**Calculated ionisation energy, minimum direct gap and electron affinity of films with (010) faces that contain selenium**

The table lists the ionisation energy, minimum direct gap and electron affinity of 7 films with (010) faces that contain selenium, calculated with PBEsol in GPAW 26.7.0.

```
crystal             crystal structure    film  ionisation energy (eV)  minimum direct gap (eV)  electron affinity (eV)
ZnCd3Se4(010)                      Cm   8.4 Å                   5.836                     1.64                     4.2
Ga2HgSe2(010)                    C2/m   9.3 Å                   4.985                     0.82                     4.2
BiSbSe3(010)                       Cc  14.9 Å                   4.847                     0.77                     4.2
Pb5SeS4(010)                     Immm   8.9 Å                   4.421                     0.76                     3.7
Pb3SeS2(010)                     Immm   9.0 Å                   4.433                     0.75                     3.7
Ge3Sn3Te3SeS2(010)                 Cm  12.4 Å                   4.721                     0.75                     4.1
OsSbSe(010)                    P2_1/c  12.6 Å                   4.786                     0.39                     4.6
```

At the extremes of ionisation energy stand ZnCd3Se4(010) with 5.836 eV and Pb5SeS4(010) with 4.421 eV. A higher ionisation energy mostly goes with a larger electron affinity. A counterexample is ZnCd3Se4(010), whose ionisation energy of 5.836 eV is higher than the 4.786 eV of OsSbSe(010), while its electron affinity, 4.2 eV, is smaller than the 4.6 eV found for OsSbSe(010). For the 3 crystals that contain sulfur, the ionisation energy averages 4.525 eV. The remaining crystals average 5.114 eV.